Calculated change in volume per atom and distance to the site's neighbours of point defects in crystals that contain germanium

For 7 point defects in crystals that contain germanium we tabulate the change in volume per atom and distance to the site's neighbours. These are computed results, obtained with rev-vdW-DF2 using VASP 6.6.1.

| crystal | crystal structure | defect | change in volume (%) | mean distance to neighbours (Å) |
|---|---|---|---|---|
| Ge2Sb4Te5Se3 | Pm | Bi-doped, cell of 28 atoms | 0.5 | 3.05 |
| Ge2BiSbTe5 | P3m1 | 5% As | -2.0 | 2.84 |
| Ge8Se7S | Pm | 14.3% Br | -1.4 | 2.93 |
| ScGe2SbTe5 | P3m1 | 20% P | -8.9 | 2.71 |
| Ge2SeS | Pmn2_1 | 25% Br, +2.4% biaxial strain in the (010) plane | 0.4 | 2.94 |
| GeSb2Te2Se2 | R3m | Sn-doped, cell of 28 atoms | -0.5 | 3.03 |
| Ge2As2Te5 | P-3m1 | 5% Bi | -0.5 | 2.96 |

As a general trend, a crystal with a larger distance to the site's neighbours tends to have a larger change in volume per atom too. One case running against this is Sn-doped GeSb2Te2Se2, whose distance to the site's neighbours (3.03 Å) exceeds that of Ge2SeS with 25% Br (2.94 Å) while its change in volume per atom (-0.5 %) is smaller than that of Ge2SeS with 25% Br (0.4 %). The largest change in volume per atom in the table belongs to Bi-doped Ge2Sb4Te5Se3, at 0.5 %, and the smallest to ScGe2SbTe5 with 20% P, at -8.9 %. If we separate out the 4 crystals that contain selenium, their mean change in volume per atom comes to -0.2 %, compared with -3.8 % for the rest.